### Calculated effective electron mass and minimum direct gap of crystals that contain germanium

Each of the 12 crystals that contain germanium below appears with its effective electron mass and minimum direct gap. The values come from calculations with optB88-vdW in VASP 6.6.1. All calculations start from structures that PBE had already relaxed.

| crystal | electron mass (mₑ) | minimum direct gap (eV) |
|---|---|---|
| Si2GeO6 (C2) | 0.5 | 4.829 |
| Zr2GeO6 (C222) | 0.7 | 4.466 |
| ZrSiGeO6 (P2) | 0.8 | 4.393 |
| Y2GeSnO7 (Cm) | 0.5 | 3.346 |
| SiGeO4 (I4_1md) | 0.3 | 2.766 |
| SiGeSnO6 (P2) | 0.5 | 2.660 |
| ZrGe3O8 (P-4m2) | 0.4 | 2.450 |
| Ti2Ge3SnO9 (P4/mmm) | 0.3 | 2.173 |
| SiGePbO6 (P2) | 0.6 | 1.525 |
| ZrGeO4 (P-4m2) | 0.3 | 0.994 |
| GePb2O6 (C222) | 0.3 | 0.691 |
| GeSnTeSe (R3m) | 0.3 | 0.464 |

- The effective electron mass and the minimum direct gap mostly rise together in this table.
- SiGePbO6 and SiGeO4 run against this trend: SiGePbO6 has the larger effective electron mass (0.6 mₑ against 0.3 mₑ), yet its minimum direct gap is smaller, 1.525 eV against 2.766 eV.
- A further exception involves ZrSiGeO6 and Si2GeO6. The effective electron mass of ZrSiGeO6 is larger than that of Si2GeO6 (0.8 mₑ versus 0.5 mₑ), but the minimum direct gap of ZrSiGeO6, at 4.393 eV, is smaller than the 4.829 eV of Si2GeO6.